# Effective electron mass and band gap of crystals of space group R-3m

Calculations with mBJ in VASP gave effective electron mass and band gap for 6 crystals of space group R-3m. The results are listed below. The structures used here come from a relaxation with HSE06. That step came first.

| crystal | electron mass (mₑ) | band gap (eV) |
|---|---|---|
| ScAuO2 | 0.7 | 2.43 |
| Mg3ZnC4N8 | 0.7 | 4.07 |
| MgZn3C4N8 | 0.7 | 3.62 |
| ZnCN2 | 0.8 | 3.70 |
| MgCN2 | 1.0 | 5.17 |
| LiScO2 | 1.7 | 5.61 |

For the 3 crystals that contain zinc, the effective electron mass averages 0.7 mₑ. For the remaining crystals it averages 1.1 mₑ. Crystals with a larger effective electron mass mostly have a larger band gap as well. ZnCN2 does not follow this. Its effective electron mass is larger than that of Mg3ZnC4N8, 0.8 mₑ against 0.7 mₑ. Yet its band gap is smaller: 3.70 eV against 4.07 eV.